Point defects in crystals that contain scandium: distance to the site's neighbours and density of states near the Fermi level

The table lists the distance to the site's neighbours and density of states near the Fermi level of 10 point defects in crystals that contain scandium. We calculate all values with PBEsol in VASP.

```
crystal,crystal structure,defect,mean distance to neighbours (Å),DOS within 0.4 eV of the Fermi level (states/eV per atom)
Sc3Te3N,P-62m,"C-doped, cell of 28 atoms",2.03,0.2
ScTaC2,Pmmn,6.25% B,2.30,0.2
YSc7N8,C2/m,12.5% O,2.31,0.1
ScNi2Sb,Heusler,"Si-doped, cell of 32 atoms",2.45,0.5
Ca2Sc2P2C,P-6m2,12.5% Ge,2.81,0.4
GdScFe4,F-43m,"Zr-doped, cell of 24 atoms",2.93,1.0
Sc3Ta3Al2N2,Amm2,"Ga-doped, cell of 30 atoms",2.94,0.5
ScTe,NiAs type,"In-doped, cell of 36 atoms",3.07,0.8
CaScPt4,F-43m,"Ti-doped, cell of 24 atoms",3.10,0.7
ScIr2,cubic Laves,"Y-doped, cell of 24 atoms",3.11,0.8
```

As a rule, the table shows a higher density of states near the Fermi level for crystals whose distance to the site's neighbours is larger. The trend breaks for Ti-doped CaScPt4 and Zr-doped GdScFe4. Although the distance to the site's neighbours of Ti-doped CaScPt4 is larger (3.10 Å, compared with 2.93 Å for Zr-doped GdScFe4), the density of states near the Fermi level of Ti-doped CaScPt4 is lower (0.7 states/eV per atom, compared with 1.0 states/eV per atom). The highest density of states near the Fermi level we find is that of Zr-doped GdScFe4, 1.0 states/eV per atom, and the lowest density of states near the Fermi level is that of YSc7N8 with 12.5% O, 0.1 states/eV per atom.